# Calculated change in volume per atom and distance to the site's neighbours of antimony-doped crystals

The following table covers 13 antimony-doped crystals. The change in volume per atom and distance to the site's neighbours given there were calculated in UPET 0.3.1 with PET-OMat-S.

```
crystal    crystal structure                      defect  change in volume (%)  mean distance to neighbours (Å)
Zr2HfTiO8                I-4  Sb-doped, cell of 48 atoms                  0.47                             1.93
GeSnO4                Pmn2_1  Sb-doped, cell of 24 atoms                  0.83                             2.03
Na2CoSnO4               C2/m  Sb-doped, cell of 32 atoms                  4.76                             2.31
TiMoN2                  P3m1  Sb-doped, cell of 32 atoms                  2.49                             2.32
Rb5CuSe3               P-62m  Sb-doped, cell of 27 atoms                  2.67                             2.57
LaCuTeO               P4/nmm  Sb-doped, cell of 32 atoms                 -0.07                             2.59
NbCr2            cubic Laves  Sb-doped, cell of 24 atoms                  2.63                             2.61
SiGe                    C2/c  Sb-doped, cell of 32 atoms                  2.13                             2.62
Pd2SiGe                 P4mm  Sb-doped, cell of 32 atoms                  1.82                             2.69
MgGeP2                 I-42d  Sb-doped, cell of 32 atoms                  1.69                             2.72
PdSi                    Pnma  Sb-doped, cell of 32 atoms                  2.52                             2.74
Pt2SiGe               Pmc2_1  Sb-doped, cell of 32 atoms                  1.81                             2.79
La4Se3O4                Amm2  Sb-doped, cell of 33 atoms                  1.27                             3.41
```

Across these crystals, the distance to the site's neighbours and the change in volume per atom vary without any clear relation to each other. In the table, Sb-doped Na2CoSnO4 has the largest change in volume per atom and Sb-doped LaCuTeO the smallest change in volume per atom, with values of 4.76 % and -0.07 % respectively. Sb-doped LaCuTeO and Sb-doped SiGe have nearly the same distance to the site's neighbours (2.59 Å and 2.62 Å) but clearly different values of change in volume per atom (-0.07 % and 2.13 %).